**Crystals of space group Pmm2 that contain oxygen: calculated band gaps**

For 10 crystals of space group Pmm2 that contain oxygen, the band gaps were calculated with r2SCAN using the unnamed code, and the results are given below. A prior relaxation with PBE provided the crystal structures for these calculations. Unlike the other columns, the mean atomic mass comes directly from the formula, not from the calculations.

```
crystal       band gap (eV)  mean atomic mass (u)
AlGaCo2Ag2O6           0.00                  43.9
WSi3O8                 0.00                  33.0
Zr2HfNbO8              0.00                  48.5
Zr2HfVO8               0.00                  45.0
TiV3O8                 0.00                  27.4
Zr11VO24               0.86                  40.0
HfWO5                  1.40                  63.2
Zr2HfSnO8              2.98                  50.6
Ba2SrZr3O9             3.73                  52.0
SrCaHf2O6              4.29                  58.1
```

Crystals with a larger band gap mostly have a higher mean atomic mass as well, though not without exception. Compare Zr11VO24 and Zr2HfNbO8: the band gap is 0.86 eV for Zr11VO24 and 0.00 eV for Zr2HfNbO8, yet the mean atomic mass of Zr11VO24, 40.0 u, is lower than that of Zr2HfNbO8, 48.5 u. The mean band gap is 0.29 eV among the 3 crystals that contain vanadium and 1.77 eV among the others.